Here we look at 7 crystals of space group I-4 that contain antimony. The table shows their lattice parameter a, density and band gap. We calculated these values with LDA, using CP2K 2026.2.

| crystal | a (Å) | density (g/cm³) | band gap (eV) |
|---|---|---|---|
| BSbO4 | 4.71 | 4.311 | 2.8 |
| Ga4Sb2PN | 5.53 | 5.766 | 0.3 |
| Ga4SbAsP2 | 5.62 | 5.042 | 0.7 |
| Ga4Sb2AsP | 5.79 | 5.413 | 0.5 |
| In4Sb2AsP | 6.21 | 5.641 | 0.0 |
| AlGaInBiSb4 | 6.32 | 5.754 | 0.0 |
| ZnCdSn2Sb4 | 6.33 | 5.925 | 0.0 |

Now compare the lattice parameter a with the band gap. Crystals with a larger lattice parameter a mostly have a smaller band gap. This is a tendency, not a strict rule. Be careful with this trend. For Ga4SbAsP2, the lattice parameter a is 5.62 Å and the band gap is 0.7 eV. For Ga4Sb2PN, the lattice parameter a is 5.53 Å and the band gap is 0.3 eV. Here the larger lattice parameter a comes with a band gap that is larger. The method LDA usually underestimates band gaps. That is, its band gaps are usually smaller than measured ones.